The table lists the densities of states near the Fermi level of 8 crystals of space group P-3m1, calculated with PBE in SIESTA 5.4.2. The crystal structures were relaxed beforehand with PBEsol. The mean atomic mass follows directly from the formula.

```
crystal    mean atomic mass (u)  DOS within 0.2 eV of the Fermi level (states/eV per atom)
Ti2MoN3                      39                                                      0.509
Na2PtGeO4                    47                                                      0.508
Zr3CN2                       52                                                      0.308
Zr2MoN3                      53                                                      0.498
TiTaAlC                      67                                                      0.267
Hf2MoN3                      82                                                      0.445
Ta2NbSiC2                    84                                                      0.503
FeNiTe2                      92                                                      0.971
```

No clear link between mean atomic mass and density of states near the Fermi level appears in these values.

Such calculations cannot tell whether each of these crystals can be made. Some exist only on paper.